Calculations with r2SCAN in VASP give the volume per atom and density of the 12 crystals of space group R-3m that contain rhodium shown in the table. The mean atomic mass is not a result of the calculations. It follows directly from the chemical formula.

```
crystal     mean atomic mass (u)  volume per atom (Å³)  density (g/cm³)
RhPb                         155                19.719             13.1
RhRu                         102                13.659             12.4
Rh                           103                13.802             12.4
CoRh                          81                12.680             10.6
Rh3Pb2Se2                    126                20.120             10.4
Zr2AlRh4Pb                   104                16.837             10.2
AlGaRh2                       76                13.369              9.4
RhAgO2                        61                11.903              8.5
Al2Cu5Rh                      59                12.390              8.0
Rh3Si2Se2                     75                16.159              7.7
LiRhO2                        35                 9.432              6.2
Al4Ni2Rh                      47                13.447              5.8
```

As a rule, though not without exception, a crystal with a higher mean atomic mass also has a larger volume per atom. An exception: RhRu has a higher mean atomic mass than Rh3Si2Se2 (102 u and 75 u), but the volume per atom of RhRu, 13.659 Å³, is smaller than that of Rh3Si2Se2, 16.159 Å³.

Another counterexample follows from the values for CoRh and Al4Ni2Rh. The mean atomic mass is 81 u for CoRh and 47 u for Al4Ni2Rh, and the volume per atom is 12.680 Å³ for CoRh and 13.447 Å³ for Al4Ni2Rh, so CoRh has the higher mean atomic mass but its volume per atom is smaller. The 3 crystals that contain lead have a mean volume per atom of 18.892 Å³. The others have a mean of 12.982 Å³.